The following table gives calculated values for 10 point defects in crystals that contain tin. The distance to the site's neighbours and change in volume per atom were computed with r2SCAN+rVV10, and all runs were performed with VASP.

```
crystal,crystal structure,defect,mean distance to neighbours (Å),change in volume (%)
SnCl2,Pnma,12.5% Bi,3.14,3.5
SnSb4Se7,P-3m1,"Br-doped, cell of 48 atoms",3.11,1.2
Sn2Sb2Te5,R3m,12.5% Mg,2.99,-1.3
Sn4Se3S5,P3m1,25% Bi,2.82,2.3
PtSn3Se8,P-3m1,4.17% As,2.69,-2.0
Ge4Sn,R3m,"Sb-doped, cell of 30 atoms",2.65,0.6
ZrSnSe2S2,P2/m,25% P,2.60,-3.1
SnSe2,CdI2 type,"Si-doped, cell of 27 atoms",2.52,-1.8
TiSnS4,C2/m,25% Ga,2.47,-2.0
SnS2,CdI2 type,"Ir-doped, cell of 27 atoms",2.38,-3.1
```

Crystals with a larger change in volume per atom tend to have a larger distance to the site's neighbours as well, although the relation is not strict. One departure from the trend concerns TiSnS4 with 25% Ga and ZrSnSe2S2 with 25% P. With a change in volume per atom of −2.0 %, TiSnS4 with 25% Ga lies above ZrSnSe2S2 with 25% P at −3.1 %, but its distance to the site's neighbours, 2.47 Å, is smaller than that of ZrSnSe2S2 with 25% P, 2.60 Å.